## Band gaps: results for crystals that contain copper

The table below lists band gaps for 10 crystals that contain copper, calculated with PBE+U in GPAW. Crystal structures were relaxed beforehand with r2SCAN. Unlike the other columns, mean atomic mass follows from the formula alone.

| crystal | structure | mean atomic mass (u) | band gap (eV) |
|---|---|---|---|
| K2CuF4 | P2_1/c | 31.1 | 4.00 |
| Li2CuF4 | P2_1/c | 21.9 | 3.81 |
| Na2CuF4 | P2_1/c | 26.5 | 3.79 |
| CuH4Cl2O2 | C2/m | 18.9 | 1.68 |
| ScTi2CuO6 | I-42m | 30.0 | 1.55 |
| GaCuSiO4 | Cc | 32.2 | 0.77 |
| InCuGeSnO6 | R3 | 46.6 | 0.00 |
| InCuO | C2/c | 64.8 | 0.00 |
| InCuSn2O6 | R3 | 51.2 | 0.00 |
| InCuGe2O6 | R3 | 42.0 | 0.00 |

Band gap and mean atomic mass tend to move in opposite directions: where band gap is larger, mean atomic mass is usually lower. Compare K2CuF4 and CuH4Cl2O2: K2CuF4 has the larger band gap (4.00 eV, 1.68 eV), yet its mean atomic mass of 31.1 u is higher than that of CuH4Cl2O2, 18.9 u.